Computed formation energies for crystals of space group R-3m

For this numerical experiment the formation energies of 16 crystals of space group R-3m were calculated with PBE+D3(BJ), using VASP, and the results are collected in the following table. No calculation was needed for the mean atomic mass, which is obtained directly from the chemical formula.

```
crystal    mean atomic mass (u)  formation energy (eV/atom)
P2Se3                        60                       0.026
Sb10Te3                     123                      −0.047
Al4Te3                       70                      −0.093
Sc2Sb2Te3                   102                      −0.201
Mo3Se4                       86                      −0.215
In2Te3                      122                      −0.248
Sb2Se3                       96                      −0.274
Mo2N                         69                      −0.330
AgAsBr4                      84                      −0.355
InAuI4                      137                      −0.452
AgSbBr4                      92                      −0.456
AgBiBr4                     106                      −0.540
InAgI4                      122                      −0.545
Si3Ge3N8                     30                      −0.610
InCuCl4                      53                      −0.737
Y2GeI2                      101                      −1.453
```

At the upper end of the formation energy values stands P2Se3 with 0.026 eV/atom, and at the lower end stands Y2GeI2 with −1.453 eV/atom. Across this table, the mean atomic mass and the formation energy show no clear relation to each other. Although the mean atomic mass is almost identical for Sc2Sb2Te3 (102 u) and Y2GeI2 (101 u), their formation energy differs markedly, at −0.201 eV/atom against −1.453 eV/atom.